# Calculated elastic constant C13, minimum optical phonon frequency and lattice parameter a of crystals of space group P31m

Calculated with SevenNet-0 in SevenNet, the elastic constant C13, minimum optical phonon frequency and lattice parameter a of 8 crystals of space group P31m are collected in the table below.

| crystal | C13 (GPa) | min. optical phonon at Γ (cm⁻¹) | a (Å) |
|---|---|---|---|
| Al5GaAs2N4 | 68 | 106.7 | 5.96 |
| Ga6AsN5 | 74 | 94.3 | 5.87 |
| HfWN | 212 | 66.8 | 5.32 |
| Ta4CN | 231 | 61.8 | 5.36 |
| GaIn5As2N4 | 59 | 51.3 | 6.52 |
| Na2SeO | 15 | 37.6 | 7.40 |
| Cd6Te3SeS2 | 29 | 34.6 | 7.75 |
| Hg6Te3SeS2 | 30 | 10.8 | 7.81 |

Of all entries, Ta4CN shows the highest elastic constant C13 and Na2SeO the lowest, with 231 GPa and 15 GPa respectively. The elastic constant C13 and the lattice parameter a tend to move in opposite directions: crystals with a higher elastic constant C13 mostly show a smaller lattice parameter a. The tendency does not hold for Hg6Te3SeS2 and Na2SeO. Of the two, Hg6Te3SeS2 has the higher elastic constant C13 (30 GPa against 15 GPa), while its lattice parameter a is larger: 7.81 Å against 7.40 Å. On average, the elastic constant C13 is 25 GPa for the 3 crystals that contain selenium and 129 GPa for the rest. Calculations of this kind do not show whether all of these crystals can be made, and some exist only on paper.